The table below covers 10 crystals that contain zinc and gives the effective electron mass, mean nearest-neighbour distance and effective hole mass of each. AM05 calculations in Quantum ESPRESSO supply every value.

```
crystal,structure,electron mass (mₑ),mean nearest-neighbour distance (Å),hole mass (mₑ)
ZnS,wurtzite,0.18,2.32,0.4
MgZn2BeTe4,P3m1,0.14,2.59,0.3
ZnBeTe2,P3m1,0.34,2.49,0.3
KZnP,P-6m2,0.14,2.70,0.2
ZnSe,zinc blende,0.10,2.44,0.2
Zn2TeSe,P-4m2,0.09,2.51,0.2
ZnCd2Te3,I-4m2,0.07,2.74,0.2
KZnAs,P-6m2,0.05,2.79,0.2
ZnCdTeSe,Pmm2,0.07,2.57,0.1
KZnSb,P-6m2,0.05,2.97,0.1
```

Crystals with a larger mean nearest-neighbour distance mostly have a smaller effective electron mass. Compare KZnP with Zn2TeSe: KZnP has a larger mean nearest-neighbour distance (2.70 Å against 2.51 Å), and still its effective electron mass is larger (0.14 mₑ against 0.09 mₑ). The mean nearest-neighbour distance rises steadily as one element moves down its group: KZnP 2.70 Å, KZnAs 2.79 Å, KZnSb 2.97 Å. KZnSb has the largest mean nearest-neighbour distance in the table, at 2.97 Å, and ZnS has the smallest, at 2.32 Å.